## Computed values for films with (001) faces: band gap and ionisation energy

This table covers 7 films with (001) faces. For each, the band gap and ionisation energy were computed with r2SCAN. VASP was used. Before these calculations, the structures had been relaxed with PBEsol.

| crystal | crystal structure | film | band gap (eV) | ionisation energy (eV) |
|---|---|---|---|---|
| SiO2(001) | P4_12_12 | 8.8 Å | 4.2 | 8.40 |
| In2O3(001) | C2/c | 7.9 Å | 1.9 | 6.59 |
| HfO2(001) | – | 10 Å, O at the surface | 4.1 | 6.12 |
| Ge3Sn2O10(001) | – | 7 Å, Sn at the surface | 0.6 | 5.88 |
| Si(001) | diamond | 5.4 Å, H-capped | 2.3 | 5.56 |
| CaSe(001) | rock salt | 8.8 Å | 2.7 | 4.96 |
| BaH2(001) | Pnma | 11.6 Å | 3.0 | 3.82 |

Between band gap and ionisation energy, no clear connection appears in this table. The ionisation energy ranges from 3.82 eV for BaH2(001) to 8.40 eV for SiO2(001). Of these crystals, 4 contain oxygen. Their mean ionisation energy is 6.75 eV. For the others, it is 4.78 eV.